We begin with a table of 14 crystals of space group R3m and their minimum direct gaps. The values come from calculations with PBEsol, carried out in CP2K. These calculations start from structures that had been relaxed with r2SCAN, not with the method used for the values themselves. We should keep in mind that the mean atomic mass is taken from the formula. It is not a calculated result.

| crystal | mean atomic mass (u) | minimum direct gap (eV) |
|---|---|---|
| Al5B2N7 | 18.18 | 3.7 |
| KNbO3 | 36.00 | 3.2 |
| AlGaO3 | 28.94 | 3.0 |
| BaTiO3 | 46.64 | 2.6 |
| MgZn4S5 | 44.61 | 2.0 |
| ZrHf2Ge2O10 | 50.23 | 2.0 |
| Ga2O3 | 37.49 | 1.9 |
| MgZnO2 | 30.42 | 1.3 |
| Al2In3P5 | 55.33 | 1.1 |
| InGaZnO4 | 44.85 | 1.1 |
| Al3In2N5 | 38.06 | 0.6 |
| MgInAsSe | 73.25 | 0.4 |
| Al2In3N5 | 46.85 | 0.3 |
| Al2In3As5 | 77.30 | 0.1 |

The minimum direct gap of Al5B2N7, 3.7 eV, is the largest in the table, while that of Al2In3As5, 0.1 eV, is the smallest. If we compare the minimum direct gap with the mean atomic mass, we see a general tendency for a larger minimum direct gap to come with a lower mean atomic mass. The tendency is not without exceptions. Compare ZrHf2Ge2O10 with Al3In2N5: the minimum direct gap of ZrHf2Ge2O10, 2.0 eV, is larger than the 0.6 eV of Al3In2N5, and yet the mean atomic mass of ZrHf2Ge2O10, 50.23 u, is higher than that of Al3In2N5, 38.06 u. Among the crystals, 6 contain indium. Their mean minimum direct gap is 0.6 eV, against 2.5 eV for the other crystals. In Al2In3N5 0.3 eV, Al2In3P5 1.1 eV, Al2In3As5 0.1 eV, where only one element changes down a group, we might expect a steady trend in the minimum direct gap, but there is none.